The table below lists the mean nearest-neighbour distance, formation energy, minimum optical phonon frequency and maximum zone-centre phonon frequency without LO shift of 17 crystals of space group P-3m1, all calculated with PET-OMat-S in UPET.

```
crystal,mean nearest-neighbour distance (Å),formation energy (eV/atom),min. optical phonon at Γ (cm⁻¹),"max. phonon at Γ, no LO shift (cm⁻¹)"
ScAlBN3,1.76,-0.632,-391.94,1066
TaMo3N4,2.18,-0.601,98.39,590
Ta2NbN3,2.24,-0.957,68.68,538
Cr2Mo4CN,2.26,0.136,-84.76,646
Al3NiRh2,2.55,-0.899,150.24,322
Al5CoAg2,2.67,-0.099,41.01,333
Na2CuCl3,2.71,-1.401,-34.00,241
KEuPt2As2,2.77,-0.766,41.39,211
Mg2CdSe3,2.78,-0.968,58.41,301
MgPb2SeS2,2.87,-0.778,45.51,237
Ca3SeS2,2.89,-2.108,104.69,297
Mg3Te2Se,2.89,-0.931,59.39,281
NaLiAu2Te2,2.91,-0.501,-70.28,169
Li3LaBi2,2.95,-0.724,60.68,338
ScAuTe2,2.97,-0.684,36.68,187
ZrTa,3.02,0.236,-72.93,164
HgPb2Te3,3.19,-0.253,22.37,105
```

On the whole, the maximum zone-centre phonon frequency without LO shift is lower where the mean nearest-neighbour distance is larger. This is a tendency, not a strict law. Exceptions exist, and Li3LaBi2 and Na2CuCl3 provide one. Although Li3LaBi2 has the larger mean nearest-neighbour distance of the two, 2.95 Å against 2.71 Å, its maximum zone-centre phonon frequency without LO shift of 338 cm⁻¹ is higher than that of Na2CuCl3, 241 cm⁻¹. Of all the crystals in the table, HgPb2Te3 has the largest mean nearest-neighbour distance, 3.19 Å, and ScAlBN3 the smallest, 1.76 Å. Where a frequency in the table carries a minus sign, the frequency is in fact imaginary. This indicates that the crystal is not stable in the structure used for the calculation.